# Calculated in-plane Young's modulus and electron affinity of sheets that contain antimony

The in-plane Young's modulus and electron affinity of 6 sheets that contain antimony are shown below. They were computed with CP2K at the LDA level.

```json
[
  {"crystal": "SbBrO", "in-plane Young's modulus (N/m)": 99.52, "electron affinity (eV)": 5.514},
  {"crystal": "Ge2Sb2S5", "in-plane Young's modulus (N/m)": 151.29, "electron affinity (eV)": 4.883},
  {"crystal": "Sb2Te2Se", "in-plane Young's modulus (N/m)": 63.54, "electron affinity (eV)": 4.510},
  {"crystal": "ScSbTe2Se", "in-plane Young's modulus (N/m)": 65.95, "electron affinity (eV)": 4.497},
  {"crystal": "PbSb2Te4", "in-plane Young's modulus (N/m)": 83.04, "electron affinity (eV)": 4.487},
  {"crystal": "AlBSb2", "in-plane Young's modulus (N/m)": 60.93, "electron affinity (eV)": 4.104}
]
```

The table shows a tendency. The larger the electron affinity, the higher the in-plane Young's modulus, in most cases. Sb2Te2Se and PbSb2Te4 are an exception. Sb2Te2Se has the larger electron affinity (4.510 eV against 4.487 eV). Yet its in-plane Young's modulus is lower, at 63.54 N/m against 83.04 N/m.